### Maximum gap near the Fermi level, substitution energy, distance to the site's neighbours and change in volume per atom across point defects in crystals that contain gallium

For 16 point defects in crystals that contain gallium, we calculated the maximum gap near the Fermi level, substitution energy, distance to the site's neighbours and change in volume per atom. The calculations used r2SCAN+D3(BJ) and were carried out in the unnamed plane-wave code.

```
crystal,crystal structure,defect,max. gap near the Fermi level (eV),substitution energy (eV),mean distance to neighbours (Å),change in volume (%)
Ga3Se2S,P3m1,"As-doped, cell of 36 atoms",0.839,1.8,2.38,-0.83
GaCd2AgTe4,I-42m,"Al-doped, cell of 32 atoms",1.086,-0.4,2.62,0.00
GaP,zinc blende,"Re-doped, cell of 32 atoms",0.947,2.4,2.29,-0.24
Y3Al2GaIn2N8,Cm,"Zr-doped, cell of 32 atoms",1.444,0.0,2.25,-1.73
GaInO3,P6_3/mmc,"Al-doped, cell of 40 atoms",2.356,-2.8,1.98,-2.28
GaSe,P6_3/mmc,"Fe-doped, cell of 32 atoms",0.464,1.7,2.43,-0.11
AlGa3P4,P-4m2,"C-doped, cell of 32 atoms",1.703,3.0,2.02,-2.98
GaInTeSe,R3m,"Sb-doped, cell of 28 atoms",0.668,1.2,2.61,-1.04
GaBiTeO6,P312,"Zn-doped, cell of 54 atoms",2.792,2.8,2.06,-0.31
Ga2O3,C2/m,"N-doped, cell of 30 atoms",2.120,4.6,1.93,0.82
Ga3AlN4,P3m1,"O-doped, cell of 32 atoms",2.462,-0.3,2.00,1.22
Ga3In3Te4Se2,Cm,"As-doped, cell of 36 atoms",0.654,1.2,2.54,-2.58
GaIn3TeSe3,P3m1,"Br-doped, cell of 32 atoms",0.640,0.0,2.83,-0.76
GaInN2,Cm,"C-doped, cell of 36 atoms",0.401,3.3,2.09,0.58
InGaZnO4,R3m,"N-doped, cell of 28 atoms",1.443,5.3,2.14,0.56
GaInAs2,R3m,"Cd-doped, cell of 28 atoms",0.321,0.9,2.63,1.09
```

The distance to the site's neighbours spans a range from 1.93 Å for N-doped Ga2O3 to 2.83 Å for Br-doped GaIn3TeSe3. The maximum gap near the Fermi level and the distance to the site's neighbours mostly pull in opposite directions. A larger maximum gap near the Fermi level usually comes with a smaller distance to the site's neighbours. Al-doped GaCd2AgTe4 and C-doped GaInN2 go against this tendency. Al-doped GaCd2AgTe4 has the larger maximum gap near the Fermi level, 1.086 eV against 0.401 eV. Yet its distance to the site's neighbours is larger, 2.62 Å against 2.09 Å. The 5 crystals that contain selenium have a mean distance to the site's neighbours of 2.56 Å. The others average 2.18 Å. All defects here are neutral. Their energies assume that atoms are exchanged with the pure elements.